This entry records the mean nearest-neighbour distance and density of 16 crystals of space group P4/mmm. The values came from PET-OMat-S calculations run in UPET.

| crystal | mean nearest-neighbour distance (Å) | density (g/cm³) |
|---|---|---|
| ZnAlPt6 | 2.76 | 17.39 |
| NiAgIr2 | 2.69 | 15.96 |
| Mn3Ni8Pt | 2.52 | 9.80 |
| NiCu3 | 2.51 | 9.02 |
| InCu2Sb | 2.91 | 8.11 |
| SnPb3S4 | 2.96 | 6.79 |
| Mn6AlNiC2 | 2.06 | 6.64 |
| ZrVN2 | 2.20 | 6.57 |
| Ti2NiCu | 2.62 | 6.45 |
| NaSc2AgTe2Se2 | 2.87 | 5.43 |
| Al8CoCuRu2 | 2.48 | 4.55 |
| Sc3AlN4 | 2.13 | 4.15 |
| Ca2TeSe | 3.10 | 3.99 |
| CsLiZnF4 | 2.21 | 3.85 |
| Ca6GeSnO2 | 2.59 | 3.49 |
| Li5InP | 2.61 | 2.41 |

Comparing the mean nearest-neighbour distance with the density gave no clear pattern for this set. The mean nearest-neighbour distance ranged from 2.06 Å for Mn6AlNiC2 up to 3.10 Å for Ca2TeSe.